Ionisation energy, minimum direct gap and electron affinity for a set of films with (010) faces

Below are the ionisation energy, minimum direct gap and electron affinity of 7 films with (010) faces. All values come from TPSS calculations run in VASP. Before these calculations, all structures were relaxed with r2SCAN.

```
crystal        crystal structure    film  ionisation energy (eV)  minimum direct gap (eV)  electron affinity (eV)
CaLiN(010)                  Pnma   3.6 Å                    2.28                      0.6                   1.954
In3SbAsP(010)               Imm2   8.9 Å                    4.68                      0.7                   3.958
Al2InSb3(010)               Imm2  20.0 Å                    4.72                      1.2                   4.079
Li5AlO4(010)                Pmmn   6.4 Å                    4.73                      3.3                   1.433
MgZn2Se3(010)               Imm2  18.3 Å                    6.08                      2.1                   3.956
RbK2Cl3(010)                Immm   9.5 Å                    6.16                      5.2                   0.945
GeSnO4(010)                 Cmmm  13.3 Å                    7.44                      1.3                   6.196
```

On the whole, the ionisation energy goes up with the minimum direct gap: where the minimum direct gap is larger, the ionisation energy is mostly higher too. One exception is Li5AlO4(010) compared with GeSnO4(010): Li5AlO4(010) has the larger minimum direct gap of the two (3.3 eV against 1.3 eV), yet its ionisation energy is lower (4.73 eV against 7.44 eV). Looking at the minimum direct gap, RbK2Cl3(010) comes out on top with 5.2 eV, and CaLiN(010) comes last with 0.6 eV.